Crystals that contain palladium: mean nearest-neighbour distance and refractive index at 589 nm

This data set contains 8 crystals that contain palladium. For each, VASP with PBEsol provides the calculated mean nearest-neighbour distance and refractive index at 589 nm.

| crystal | mean nearest-neighbour distance (Å) | refractive index at 589 nm |
|---|---|---|
| Nb2Ni5Pd5 (Pmmm) | 2.6100 | 4.2 |
| Ta2Ni5Pd5 (Pmmm) | 2.6094 | 3.9 |
| Pd3Sn (Cu3Au type) | 2.8102 | 3.4 |
| V2Ni5Pd5 (Pmmm) | 2.5395 | 3.1 |
| Ta2PdO6 (P-42_1m) | 1.9385 | 2.8 |
| Ba3PdO4 (I4/mmm) | 2.2824 | 2.7 |
| Ta2PdO6 (Cmmm) | 1.9695 | 2.3 |
| Cu2PdPtO4 (P2/m) | 1.9422 | 1.2 |

Nb2Ni5Pd5 has the highest refractive index at 589 nm in the table, at 4.2, and Cu2PdPtO4 has the lowest, at 1.2. A larger mean nearest-neighbour distance generally goes with a higher refractive index at 589 nm in this table. Compare Ta2PdO6 (Cmmm) with Ta2PdO6 (P-42_1m): Ta2PdO6 (Cmmm) has a larger mean nearest-neighbour distance (1.9695 Å against 1.9385 Å), and still its refractive index at 589 nm is lower (2.3 against 2.8). The mean nearest-neighbour distance hardly separates Ta2PdO6 (P-42_1m) (1.9385 Å) from Cu2PdPtO4 (1.9422 Å), yet their refractive indices at 589 nm differ clearly, at 2.8 and 1.2.